# Crystals of space group P2_1/c: mean nearest-neighbour distance and band gap

Here we have 11 crystals of space group P2_1/c, and the table gives their mean nearest-neighbour distance and band gap as we calculate them with LDA in CP2K 2026.2. The mean atomic mass in the table doesn't come from the calculations. We get it straight from the formula.

| crystal | mean nearest-neighbour distance (Å) | mean atomic mass (u) | band gap (eV) |
|---|---|---|---|
| InCuBr3 | 2.5648 | 84 | 0.0 |
| VO2 | 1.9041 | 28 | 0.0 |
| BiSe | 2.7298 | 144 | 0.0 |
| LaAs2 | 2.6572 | 96 | 0.0 |
| ZnGeN2 | 1.8661 | 42 | 2.0 |
| ZrSnO4 | 2.0423 | 46 | 3.0 |
| Sn2P2O7 | 1.6294 | 37 | 3.1 |
| CaLa2TiO6 | 2.0642 | 46 | 3.3 |
| SiGeO4 | 1.7716 | 27 | 3.4 |
| ZnSiN2 | 1.7871 | 30 | 3.5 |
| ZrO2 | 2.0701 | 41 | 3.6 |

The mean nearest-neighbour distance runs from 1.6294 Å for Sn2P2O7 up to 2.7298 Å for BiSe. If we compare any two crystals, the one with the larger mean nearest-neighbour distance most often has the higher mean atomic mass as well. Not every pair follows it. VO2 has a mean nearest-neighbour distance of 1.9041 Å and Sn2P2O7 one of 1.6294 Å, but the mean atomic mass of VO2 is 28 u, which is lower than the 37 u of Sn2P2O7.